The following table covers 9 point defects in crystals that contain gallium. The outward shift of the neighbours and maximum shift of a host atom given there were calculated in VASP 6.6.1 with PBEsol.

```
crystal,crystal structure,defect,mean outward shift of neighbours (Å),max. shift of a host atom (Å)
GaInAs2,Cm,"As vacancy (site 2 of 6), cell of 23 atoms",-0.203,1.1
GaIn3AsN3,P3m1,"Ga vacancy, cell of 31 atoms",0.299,0.7
YGaN2,P-4m2,"Ga vacancy, cell of 31 atoms",0.609,0.6
Al2Ga3Sb4As,R3m,"Sb-on-Ga antisite (site 3 of 3), cell of 30 atoms",0.256,0.3
InGaZnO4,R3m,"Ga-on-In antisite, cell of 28 atoms",-0.124,0.1
ScGaN2,P3m1,"Ga-on-Sc antisite, cell of 36 atoms",-0.105,0.1
Ga5Pd,I4/mcm,"Ga-on-Pd antisite, cell of 24 atoms",0.053,0.1
Al2Ga4As3P3,Pm,"Ga-on-As antisite (site 2 of 3), cell of 24 atoms",0.014,0.1
Al2Ga4InSb7,R3m,"Ga-on-Al antisite (site 1 of 2), cell of 42 atoms",-0.016,0.0
```

The maximum shift of a host atom ranges from 0.0 Å for the Ga-on-Al antisite in Al2Ga4InSb7 to 1.1 Å for the As vacancy in GaInAs2. In this table, the maximum shift of a host atom and the outward shift of the neighbours do not appear to be related in any clear way. Of the crystals in the table, 4 contain arsenic. Their mean maximum shift of a host atom is 0.6 Å, while that of the others is 0.2 Å.